A table of volume per atom, Poisson's ratio and longitudinal speed of sound for crystals of space group Fm-3m

To get a feel for how such data can be read, we start from a table of 15 crystals of space group Fm-3m. Their volume per atom, Poisson's ratio and longitudinal speed of sound were calculated with PBEsol in VASP 6.6.1.

```
crystal    volume per atom (Å³)  Poisson's ratio  longitudinal speed of sound (km/s)
ZnPt6Sn                    15.3           0.3500                               4.330
CsKMg2F6                   13.7           0.2468                               5.693
Ba2LaTaO6                  16.2           0.3401                               5.342
Ba2TiSnO6                  13.3           0.2413                               6.709
Cs2WCl6                    28.9           0.2803                               2.226
Cr3W                       12.4           0.3047                               6.355
Cu6AuPt                    12.6           0.3315                               4.668
Ba2BiAsO6                  14.4           0.2931                               5.504
K2TaAsO6                   11.4           0.2115                               7.806
BaSrZr2O6                  14.4           0.2539                               7.101
Cs2SnI6                    42.9           0.2962                               1.938
TaNb3                      17.5           0.3928                               4.774
Ba2TiMoO6                  12.7           0.2568                               7.008
Ba2TiSiO6                  11.6           0.2337                               7.490
Sr6SnPbO2                  26.7           0.1819                               4.244
```

Reading down the column, we find that the volume per atom is largest for Cs2SnI6, at 42.9 Å³, and smallest for K2TaAsO6, at 11.4 Å³. As a rule of thumb for this table, a higher longitudinal speed of sound mostly comes with a smaller volume per atom, even if not every pair of crystals follows it. We should not expect the rule to hold for every pair. For BaSrZr2O6 and Cu6AuPt, the longitudinal speed of sound values are 7.101 km/s and 4.668 km/s, so BaSrZr2O6 has the higher one, but the volume per atom values are 14.4 Å³ and 12.6 Å³, and the volume per atom of BaSrZr2O6 is larger.